**Crystals of space group R-3m that contain tellurium: lattice parameter a and minimum direct gap**

For 11 crystals of space group R-3m that contain tellurium, lattice parameter a and minimum direct gap were calculated with PBEsol, using VASP. The table gives the results. The formula alone gives the mean atomic mass. It is not an output of the calculations.

\begin{tabular}{lrrr}
\hline
crystal & mean atomic mass (u) & a (Å) & minimum direct gap (eV) \\
\hline
SnPb4Te5 & 158.55 & 4.533 & 0.5 \\
Ge2Pb3Te5 & 140.49 & 4.383 & 0.5 \\
Pb5TeSe2S2 & 138.57 & 4.304 & 0.3 \\
SrPbTe2 & 137.50 & 4.620 & 1.5 \\
RbBiTe2 & 137.41 & 4.538 & 1.2 \\
CaPbTe2 & 125.62 & 4.507 & 1.4 \\
BaSrTe2 & 120.04 & 4.793 & 2.0 \\
LaCuTe2 & 114.41 & 4.399 & 1.1 \\
NaLaTe2 & 104.27 & 4.585 & 2.1 \\
Sr2TeSe & 95.45 & 4.524 & 2.3 \\
Ca2TeS & 59.95 & 4.204 & 2.1 \\
\hline
\end{tabular}

Of all entries, Sr2TeSe shows the largest minimum direct gap (2.3 eV) and Pb5TeSe2S2 the smallest (0.3 eV). As a rule, where the mean atomic mass is higher, the minimum direct gap is smaller. SrPbTe2 and LaCuTe2 go against this. SrPbTe2 has the higher mean atomic mass (137.50 u against 114.41 u), yet its minimum direct gap is larger: 1.5 eV against 1.1 eV. Of the crystals listed, 5 contain lead. For them the minimum direct gap averages 0.8 eV. The remaining crystals average 1.8 eV.